The table lists the effective hole mass, density and lattice parameter a of 6 crystals of space group Pca2_1, as calculated at the PBEsol level with GPAW. The mean atomic mass is not a result of the calculations but follows directly from the chemical formula.

```
crystal	mean atomic mass (u)	hole mass (mₑ)	density (g/cm³)	a (Å)
HfO2	70.16	1.9	10.54	5.231
HfSe2	112.14	0.2	8.40	6.623
HfS2	80.87	0.3	7.00	6.328
CdHgS2	94.28	0.1	6.24	7.180
ZrSe2	83.06	0.3	6.16	6.665
ZrO2	41.07	1.9	6.12	5.246
```

Crystals with a larger lattice parameter a tend to have a smaller effective hole mass. A departure from this tendency is seen for ZrSe2 and HfSe2. Although the lattice parameter a of ZrSe2 (6.665 Å) is larger than that of HfSe2 (6.623 Å), its effective hole mass is larger, at 0.3 mₑ against 0.2 mₑ. A continuous increase of the lattice parameter a is found in the series HfO2 5.231 Å, HfS2 6.328 Å, HfSe2 6.623 Å, where one element is successively replaced by the one below it in the same group. The largest lattice parameter a in the table is found for CdHgS2 (7.180 Å), and the smallest for HfO2 (5.231 Å).